Calculated substitution energy, maximum gap near the Fermi level and distance to the site's neighbours for rhenium-doped crystals

The table below lists the substitution energy, maximum gap near the Fermi level and distance to the site's neighbours of 8 rhenium-doped crystals. All values were calculated with PBE+D3(BJ) in VASP.

<table>
<tr><th>crystal</th><th>crystal structure</th><th>defect</th><th>substitution energy (eV)</th><th>max. gap near the Fermi level (eV)</th><th>mean distance to neighbours (Å)</th></tr>
<tr><td>Mo4Te3Se2S3</td><td>P3m1</td><td>Re-doped, cell of 36 atoms</td><td>1.2</td><td>0.21</td><td>2.61</td></tr>
<tr><td>Mo4SeS7</td><td>P3m1</td><td>Re-doped, cell of 48 atoms</td><td>1.6</td><td>0.42</td><td>2.46</td></tr>
<tr><td>WMoSe2S2</td><td>P3m1</td><td>Re-doped, cell of 24 atoms</td><td>1.8</td><td>0.44</td><td>2.46</td></tr>
<tr><td>MoSeS</td><td>P-3m1</td><td>Re-doped, −3% biaxial strain in the (0001) plane, cell of 24 atoms</td><td>1.5</td><td>0.49</td><td>2.45</td></tr>
<tr><td>WMoS4</td><td>P-6m2</td><td>Re-doped, cell of 24 atoms</td><td>1.9</td><td>0.61</td><td>2.39</td></tr>
<tr><td>MoS2</td><td>P6_3/mmc</td><td>Re-doped, cell of 24 atoms</td><td>1.9</td><td>0.62</td><td>2.39</td></tr>
<tr><td>WMo3S8</td><td>Pmm2</td><td>Re-doped, cell of 24 atoms</td><td>1.9</td><td>0.62</td><td>2.39</td></tr>
<tr><td>W2SeS3</td><td>Pmm2</td><td>Re-doped, cell of 24 atoms</td><td>1.8</td><td>0.64</td><td>2.40</td></tr>
</table>

Crystals with a larger distance to the site's neighbours tended to have a smaller maximum gap near the Fermi level. An exception to this was Re-doped W2SeS3: its distance to the site's neighbours (2.40 Å) was larger than that of Re-doped WMoS4 (2.39 Å), but its maximum gap near the Fermi level (0.64 eV) was larger than that of Re-doped WMoS4 (0.61 eV). The maximum gap near the Fermi level ranged from 0.21 eV for Re-doped Mo4Te3Se2S3 to 0.64 eV for Re-doped W2SeS3. Each defect was neutral, and its energy was calculated for atoms exchanged with the pure elements.